For 19 crystals that contain oxygen we calculated the formation energy, effective electron mass and mean nearest-neighbour distance with PBEsol in Quantum ESPRESSO. The values are set out in the following table.

```
crystal	structure	formation energy (eV/atom)	electron mass (mₑ)	mean nearest-neighbour distance (Å)
CaLiHfNbO6	F-43m	-2.92	0.490	2.144
Zr2TiGeO8	C2/m	-2.89	0.708	1.951
Sr2TaGaO6	Fm-3m	-2.87	1.039	2.132
LaTiAlGeO6	F-43m	-2.76	0.426	2.042
Sc3Zn2InO8	R-3m	-2.63	0.345	2.044
ZrZnO3	R3c	-2.62	0.485	2.008
ZrHfSiPbO8	I-4m2	-2.59	0.676	1.879
Mg2GeO4	spinel	-2.42	0.324	1.870
ZrSi2GeO8	I-42m	-2.40	0.361	1.766
SrMgHfPbO6	Pmm2	-2.34	0.444	2.099
ZnCdSi2O6	R3	-2.17	0.318	1.840
AlGa2InO6	R3	-2.12	0.250	1.930
Ba2In2O5	Ima2	-2.10	0.249	2.211
AlGaIn2O6	P-6m2	-2.09	0.232	1.963
Ga2O3	C2/m	-1.93	0.233	1.868
ZrAg2WO6	R-3	-1.89	0.480	2.027
MgZn3Ge2O8	R-3m	-1.79	0.251	1.875
Mg2Zn3Cd3O8	Pm	-1.56	0.132	2.008
Al2CO	I-42d	-1.25	0.364	1.928
```

On the whole, crystals with a higher formation energy have a smaller effective electron mass. Compare ZrAg2WO6 with Mg2GeO4: formation energy -1.89 eV/atom against -2.42 eV/atom, effective electron mass 0.480 mₑ against 0.324 mₑ. Here the higher formation energy comes with a larger effective electron mass, contrary to the tendency.